# Minimum direct gaps for crystals of space group P3m1 that contain phosphorus

This table gives the minimum direct gaps of 9 crystals of space group P3m1 that contain phosphorus. The values come from MS2 calculations run in GPAW. A prior relaxation with PBEsol provided the structures for these calculations. The mean atomic mass is not a result of the calculations. It follows from the formula.

\begin{tabular}{lrr}
\hline
crystal & minimum direct gap (eV) & mean atomic mass (u) \\
\hline
GaIn2P3 & 1.04 & 65.4 \\
NaPTeSe & 0.19 & 65.1 \\
GaInP2 & 1.13 & 61.6 \\
In2BP3 & 0.19 & 55.6 \\
Al3SbAsP & 1.27 & 51.4 \\
Al2GaSbP2 & 1.05 & 51.2 \\
GaAlP2 & 2.18 & 39.7 \\
Al2GaP3 & 2.68 & 36.1 \\
Al2BP3 & 1.87 & 26.3 \\
\hline
\end{tabular}

The 5 crystals that contain aluminium have a mean minimum direct gap of 1.81 eV. The other crystals have a mean of 0.64 eV. As a rule, a higher mean atomic mass comes with a smaller minimum direct gap. The trend is clear but not strict. GaIn2P3 and In2BP3 form an exception. The mean atomic mass of GaIn2P3 is 65.4 u, against 55.6 u for In2BP3. The minimum direct gap of GaIn2P3 is 1.04 eV, which is larger than the 0.19 eV of In2BP3.